### Table of effective electron mass, band gap and effective hole mass for crystals of four elements

The 11 crystals of four elements in the table are listed with their effective electron mass, band gap and effective hole mass. These were obtained from calculations with PBEsol+D3 in GPAW. Before these calculations, the structures were relaxed with PBEsol. The column of mean atomic mass is derived from the formula and is not a result of the calculations.

| crystal | structure | mean atomic mass (u) | electron mass (mₑ) | band gap (eV) | hole mass (mₑ) |
|---|---|---|---|---|---|
| NaCuH2O2 | C2 | 20.09 | 1.099 | 1.961 | 2.678 |
| Si2GeSnO8 | Cmm2 | 31.29 | 0.306 | 2.401 | 1.381 |
| Si2GeSnO8 | Immm | 31.29 | 0.305 | 2.457 | 1.325 |
| Mg3ZnS2O2 | Cmmm | 29.30 | 0.353 | 2.169 | 1.179 |
| Zn3PbSe2S2 | Cmm2 | 78.18 | 0.270 | 0.678 | 0.713 |
| Al2GaInN4 | P3m1 | 36.82 | 0.199 | 1.232 | 0.653 |
| Zn3CdSeS3 | Pm | 60.46 | 0.137 | 1.505 | 0.353 |
| AlGaHgSe4 | I-4 | 87.60 | 0.138 | 1.352 | 0.290 |
| Mg3ZnCd2Te6 | P31m | 94.06 | 0.108 | 1.310 | 0.278 |
| MgZnHgTe3 | Imm2 | 112.18 | 0.068 | 0.691 | 0.164 |
| AlGaInAs3 | Imm2 | 72.72 | 0.038 | 0.476 | 0.090 |

In most cases, a crystal whose effective hole mass is larger also has a larger effective electron mass. An exception: Si2GeSnO8 (Cmm2), with a larger effective hole mass than Mg3ZnS2O2 (1.381 mₑ against 1.179 mₑ), has an effective electron mass of 0.306 mₑ, which is smaller than the 0.353 mₑ of Mg3ZnS2O2. The effective hole mass ranges from 0.090 mₑ for AlGaInAs3 to 2.678 mₑ for NaCuH2O2.